### Calculated Young's modulus, Debye temperature and minimum optical phonon frequency of crystals of space group C2/m

For 12 crystals of space group C2/m, the Young's modulus, Debye temperature and minimum optical phonon frequency were calculated with PET-MAD-S 1.6 using UPET 0.3.1, and the results are collected below.

| crystal | Young's modulus (GPa) | elastic Debye temperature (K) | min. optical phonon at Γ (cm⁻¹) |
|---|---|---|---|
| HfTaC2 | 384.7 | 492.7 | 87.14 |
| HfTa3C2 | 301.1 | 391.5 | 109.62 |
| TiTa3C2 | 296.0 | 423.1 | 121.19 |
| WMo6 | 258.2 | 395.1 | 95.89 |
| Mg3Te2Se | 83.0 | 307.5 | 53.16 |
| ZrTi2SnS8 | 73.3 | 340.1 | 58.50 |
| Sn8Se5S3 | 67.2 | 239.7 | -81.41 |
| Pb4TeSe2S | 57.8 | 179.6 | 23.55 |
| Pb5Te4Se | 52.0 | 163.8 | 28.12 |
| In2BiSbTe4 | 39.9 | 157.1 | 47.84 |
| K2BiSbTe4 | 34.9 | 162.0 | 39.28 |
| ZrIn2F6 | 17.6 | 159.2 | 35.81 |

Crystals with a higher minimum optical phonon frequency tend to have a higher Young's modulus as well. Exceptions exist. One is K2BiSbTe4, whose minimum optical phonon frequency of 39.28 cm⁻¹ is higher than the -81.41 cm⁻¹ of Sn8Se5S3, while its Young's modulus of 34.9 GPa is lower than the 67.2 GPa of Sn8Se5S3.

Sn8Se5S3 sits at the bottom of the minimum optical phonon frequency range with -81.41 cm⁻¹, and TiTa3C2 at the top with 121.19 cm⁻¹. Grouping the crystals by whether they contain tantalum gives a mean minimum optical phonon frequency of 105.98 cm⁻¹ for the 3 that do and 33.42 cm⁻¹ for the others. In this table, imaginary phonon frequencies are listed as negative values. Any negative entry therefore means that the structure is unstable in the given form.